This section records the distance to the site's neighbours and change in volume per atom calculated for 15 lead-doped crystals that contain tellurium. All values came from PBEsol calculations carried out in VASP.

```
crystal	crystal structure	defect	mean distance to neighbours (Å)	change in volume (%)
KLiTe	P4/nmm	Pb-doped, +1.5% biaxial strain in the (001) plane, cell of 24 atoms	3.15	3.39
La4InTe3	I4/mmm	Pb-doped, cell of 32 atoms	3.22	0.18
AuSbTe2	R3m	Pb-doped, cell of 28 atoms	3.08	2.68
InMo3Te3	P6_3/m	Pb-doped, cell of 28 atoms	3.45	-1.06
Sb4Te3S3	P1	Pb-doped, cell of 30 atoms	3.06	1.16
Zn2Cd3Te5	R3m	Pb-doped, cell of 30 atoms	3.04	2.00
ScCuTeS	Pmm2	Pb-doped, cell of 32 atoms	2.66	4.04
NaAuTe	P6_3/mmc	Pb-doped, cell of 24 atoms	3.08	2.53
GaAgTe2	I-42d	Pb-doped, cell of 32 atoms	3.07	3.65
KInTe2	I4/mcm	Pb-doped, cell of 32 atoms	3.00	0.38
GaInTe2	R-3m	Pb-doped, cell of 28 atoms	3.13	1.30
SbTe2	CdI2 type	Pb-doped, cell of 27 atoms	3.15	0.62
NiTe2	CdI2 type	Pb-doped, cell of 27 atoms	2.92	6.23
SnTe	I4/mmm	Pb-doped, +1% biaxial strain in the (001) plane, cell of 32 atoms	3.20	0.27
AlCuTe2	R-3m	Pb-doped, cell of 28 atoms	3.02	3.93
```

The largest change in volume per atom in the table was that of Pb-doped NiTe2 (6.23 %), and the smallest was that of Pb-doped InMo3Te3 (-1.06 %). Crystals with a larger change in volume per atom tended to have a smaller distance to the site's neighbours. One exception was Pb-doped KLiTe, whose change in volume per atom of 3.39 % was larger than the 0.38 % of Pb-doped KInTe2, while its distance to the site's neighbours, 3.15 Å, was larger than that of Pb-doped KInTe2, 3.00 Å. Splitting the table gave a mean change in volume per atom of 0.20 % for the 4 crystals that contain indium and of 2.77 % for the others.